Table of maximum atomic spin moments for crystals of three elements

For 8 crystals of three elements, the maximum atomic spin moments were calculated with optB86b-vdW+U, using VASP, and the results are collected in the following table. Before the present calculations, all structures were relaxed with PBEsol. Of the quantities listed, only the mean atomic mass is obtained from the formula rather than from the calculations.

| crystal | mean atomic mass (u) | max. spin moment of an atom (μB) |
|---|---|---|
| KGdTe2 (R-3m) | 113 | 6.9 |
| Ce2SO2 (P-3m1) | 69 | 1.0 |
| Fe2SeO (Cmmm) | 52 | 3.5 |
| MnGa2O4 (spinel) | 37 | 4.6 |
| ZnCr2O4 (spinel) | 33 | 2.9 |
| TiMnO4 (Pmn2_1) | 28 | 3.1 |
| TiCrO4 (Pmn2_1) | 27 | 2.3 |
| MnAl2O4 (spinel) | 25 | 4.6 |

For this set, the maximum atomic spin moment and the mean atomic mass appear to be unrelated. The largest maximum atomic spin moment is found for KGdTe2 and the smallest for Ce2SO2.